## Computed band gap and ionisation energy of films with (11-20) faces

PBEsol calculations with VASP were performed for 12 films with (11-20) faces, and the resulting band gap and ionisation energy are given in the table.

| crystal | crystal structure | film | band gap (eV) | ionisation energy (eV) |
|---|---|---|---|---|
| BaS(11-20) | NiAs type | 6.6 Å | 1.5 | 3.871 |
| LiZnSnAs2(11-20) | – | 8 Å, Zn at the surface | 0.2 | 4.630 |
| AlBP2(11-20) | P3m1 | 10.5 Å | 0.6 | 4.807 |
| MgS2(11-20) | R-3m | 5.9 Å | 1.1 | 4.820 |
| In2AsN(11-20) | P3m1 | 7.7 Å | 0.4 | 4.949 |
| AlBAs2(11-20) | R3m | 7.4 Å | 0.6 | 5.131 |
| MgBeO2(11-20) | P3m1 | 13.5 Å | 3.5 | 5.205 |
| AlGa2As3(11-20) | P3m1 | 4.0 Å | 1.6 | 5.370 |
| MgCd3Te2S2(11-20) | R3m | 6.5 Å | 1.7 | 5.594 |
| AlP(11-20) | wurtzite | 9.7 Å | 1.8 | 5.799 |
| Sc2SeSO(11-20) | P6_3mc | 3.6 Å | 1.9 | 5.936 |
| Li2In2SeS3(11-20) | – | 8 Å, Se at the surface | 2.3 | 6.240 |

A higher ionisation energy is generally accompanied by a larger band gap, although the trend is not strict. An exception is provided by In2AsN(11-20) and BaS(11-20): In2AsN(11-20) has the higher ionisation energy (4.949 eV against 3.871 eV), yet its band gap is smaller (0.4 eV against 1.5 eV). Among the crystals listed, MgBeO2(11-20) exhibits the largest band gap, at 3.5 eV, while LiZnSnAs2(11-20) exhibits the smallest, at 0.2 eV.